## Films that contain tellurium compared by band gap, ionisation energy, mean nearest-neighbour distance and electron affinity

The table lists band gap, ionisation energy, mean nearest-neighbour distance and electron affinity for 13 films that contain tellurium, all calculated with PBEsol in the unnamed plane-wave code.

| crystal | crystal structure | film | band gap (eV) | ionisation energy (eV) | mean nearest-neighbour distance (Å) | electron affinity (eV) |
|---|---|---|---|---|---|---|
| GeSn4Te5(100) | I4 | 14.7 Å | 0.4 | 4.3 | 2.9159 | 3.9 |
| Ge2SnTe2Se(010) | Cm | 4.2 Å | 0.5 | 4.5 | 2.6934 | 4.0 |
| Al2TeC(11-20) | R3m | 10.8 Å | 0.5 | 4.6 | 2.1012 | 4.1 |
| Zn4TeSe2S(100) | I-42m | 14.2 Å | 0.6 | 4.8 | 2.3564 | 4.1 |
| Ag2SnTe2Se(010) | Cmc2_1 | 13.4 Å | 0.3 | 4.8 | 2.6391 | 4.5 |
| Ge3TeSeS(11-20) | P3m1 | 7.9 Å | 0.8 | 4.9 | 2.5382 | 4.1 |
| Hg5Te2Se2S(11-20) | R3m | 8.8 Å | 0.6 | 5.1 | 2.6148 | 4.5 |
| Cd4HgTe5(100) | I-4 | 10.3 Å | 1.0 | 5.2 | 2.7165 | 4.2 |
| Zn2CdTe3(100) | I-4m2 | 6.6 Å | 1.4 | 5.2 | 2.6315 | 3.7 |
| CdTe(110) | – | 9 Å, Te at the surface | 1.4 | 5.3 | 2.7647 | 3.8 |
| MgZnTe2(110) | – | 11 Å, Te at the surface | 2.1 | 5.5 | 2.6365 | 3.4 |
| MgTe(10-10) | NiAs type | 14.5 Å | 1.3 | 5.7 | 2.9146 | 4.4 |
| Sc6TeO12(10-11) | R-3 | 11.8 Å | 2.8 | 6.2 | 1.9577 | 3.4 |

- As a rule, a larger band gap goes with a higher ionisation energy in this table.
- Against the trend, the ionisation energy of Ge2SnTe2Se(010) (4.5 eV) is lower than that of Ag2SnTe2Se(010) (4.8 eV), even though the band gap of Ge2SnTe2Se(010) is larger, 0.5 eV against 0.3 eV.
- Of the crystals in the table, Sc6TeO12(10-11) has the largest band gap, 2.8 eV, and Ag2SnTe2Se(010) the smallest band gap, 0.3 eV.